**Lattice parameter a and lattice parameter b of crystals of space group P2_1/m that contain platinum: Calculated Values**

For 9 crystals of space group P2_1/m that contain platinum, the lattice parameter a and lattice parameter b were calculated with PET-OMAD-S using UPET, and the table gives the results.

```
crystal    a (Å)  b (Å)
Cu2Pt     4.4508  2.685
CoPt3Si4  5.3369  3.548
NiPtSiGe  5.3800  3.549
PtIrSi2   5.4043  3.565
TiPtSi2   5.4912  3.723
PdPtSi2   5.5504  3.549
Pt2SiGe   5.6631  3.640
Pt2TeS    6.5765  3.791
PdPtTe2   6.7957  3.968
```

Crystals with a larger lattice parameter b mostly have a larger lattice parameter a as well. PtIrSi2 and PdPtSi2 run against this tendency: PtIrSi2 has the larger lattice parameter b (3.565 Å against 3.549 Å), yet its lattice parameter a is smaller, 5.4043 Å against 5.5504 Å. Of all entries, PdPtTe2 reaches the largest lattice parameter b (3.968 Å) and Cu2Pt the smallest (2.685 Å).